Table of density, density of states near the Fermi level and lattice parameter a for crystals of space group Pm-3m that contain carbon

We now look at 9 crystals of space group Pm-3m that contain carbon. Their density, density of states near the Fermi level and lattice parameter a, as given below, come from rev-vdW-DF2 calculations carried out in CP2K 2026.2. We should keep in mind that the mean atomic mass comes from the formula alone, not from the calculations.

```
crystal  density (g/cm³)  DOS within 0.2 eV of the Fermi level (states/eV per atom)  a (Å)  mean atomic mass (u)
Lu3TlC            11.574                                                       0.11  4.738                 148.3
Sc3InC             4.680                                                       0.15  4.528                  52.3
Hf4C3N            13.033                                                       0.18  4.600                  95.5
Zr4C3N             6.702                                                       0.21  4.685                  51.9
Ti4C3N             5.043                                                       0.23  4.300                  30.2
Lu3PbC            11.559                                                       0.43  4.746                 148.8
Y3PbC              6.852                                                       0.46  4.902                  97.2
Sc3PbC             6.267                                                       0.52  4.544                  70.8
La3TlC             7.290                                                       0.66  5.244                 126.6
```

- For the density, the two extremes are Hf4C3N, at 13.033 g/cm³, and Sc3InC, at 4.680 g/cm³.
- Crystals with a higher mean atomic mass mostly have a higher density as well, although this is a tendency rather than a strict rule.
- Compare Lu3PbC with Hf4C3N. Although the mean atomic mass of Lu3PbC (148.8 u) is higher than that of Hf4C3N (95.5 u), the density of Lu3PbC (11.559 g/cm³) is lower than that of Hf4C3N (13.033 g/cm³).
- At first sight it may seem odd that Lu3PbC is less dense than Hf4C3N although its atoms are heavier. The explanation is that they take up more room, with a volume per atom of 21.379 Å³ against 12.168 Å³. Since density is mean atomic mass divided by volume per atom, this is the whole reason.
- The mean atomic mass of Hf4C3N (95.5 u) is close to that of Y3PbC (97.2 u). Their density, however, is quite different, 13.033 g/cm³ for Hf4C3N and 6.852 g/cm³ for Y3PbC.
- The series Ti4C3N 5.043 g/cm³, Zr4C3N 6.702 g/cm³, Hf4C3N 13.033 g/cm³ changes only one element, taken from successive rows of one group. The density grows at every step.